Below are the density, formation energy and volume per atom of 15 crystals of two elements. These were computed, not measured. We used PET-OMAD-S as run in UPET.

```json
[
  {"crystal": "NaSb (P2_1/c)", "density (g/cm³)": 4.115, "formation energy (eV/atom)": -0.320, "volume per atom (Å³)": 29.202},
  {"crystal": "Sn2Sb (P2)", "density (g/cm³)": 7.285, "formation energy (eV/atom)": 0.010, "volume per atom (Å³)": 27.290},
  {"crystal": "LuS (wurtzite)", "density (g/cm³)": 6.864, "formation energy (eV/atom)": -1.485, "volume per atom (Å³)": 25.043},
  {"crystal": "MgIn3 (Cu3Au type)", "density (g/cm³)": 6.421, "formation energy (eV/atom)": -0.064, "volume per atom (Å³)": 23.842},
  {"crystal": "TaSb2 (C2/m)", "density (g/cm³)": 10.610, "formation energy (eV/atom)": -0.193, "volume per atom (Å³)": 22.145},
  {"crystal": "SiGe (I2_12_12_1)", "density (g/cm³)": 3.937, "formation energy (eV/atom)": 0.009, "volume per atom (Å³)": 21.241},
  {"crystal": "SiGe7 (R3)", "density (g/cm³)": 5.452, "formation energy (eV/atom)": 0.114, "volume per atom (Å³)": 20.424},
  {"crystal": "In3Rh (Cu3Au type)", "density (g/cm³)": 9.639, "formation energy (eV/atom)": 0.002, "volume per atom (Å³)": 19.268},
  {"crystal": "HfTi3 (P-6m2)", "density (g/cm³)": 7.420, "formation energy (eV/atom)": 0.039, "volume per atom (Å³)": 18.021},
  {"crystal": "Ti2Mo (I4/mmm)", "density (g/cm³)": 6.679, "formation energy (eV/atom)": -0.065, "volume per atom (Å³)": 15.886},
  {"crystal": "ReW3 (P2/m)", "density (g/cm³)": 19.851, "formation energy (eV/atom)": 0.039, "volume per atom (Å³)": 15.428},
  {"crystal": "LiPt7 (Fm-3m)", "density (g/cm³)": 19.594, "formation energy (eV/atom)": -0.248, "volume per atom (Å³)": 14.540},
  {"crystal": "TiRh3 (Cu3Au type)", "density (g/cm³)": 10.817, "formation energy (eV/atom)": -0.647, "volume per atom (Å³)": 13.685},
  {"crystal": "GaN (P4_2/mnm)", "density (g/cm³)": 5.836, "formation energy (eV/atom)": -0.553, "volume per atom (Å³)": 11.912},
  {"crystal": "V3B2 (P4/mbm)", "density (g/cm³)": 6.025, "formation energy (eV/atom)": -0.772, "volume per atom (Å³)": 9.616}
]
```

No clear pattern connected volume per atom with formation energy among these crystals. The highest formation energy belonged to SiGe7. It came to 0.114 eV/atom. The lowest belonged to LuS, at -1.485 eV/atom.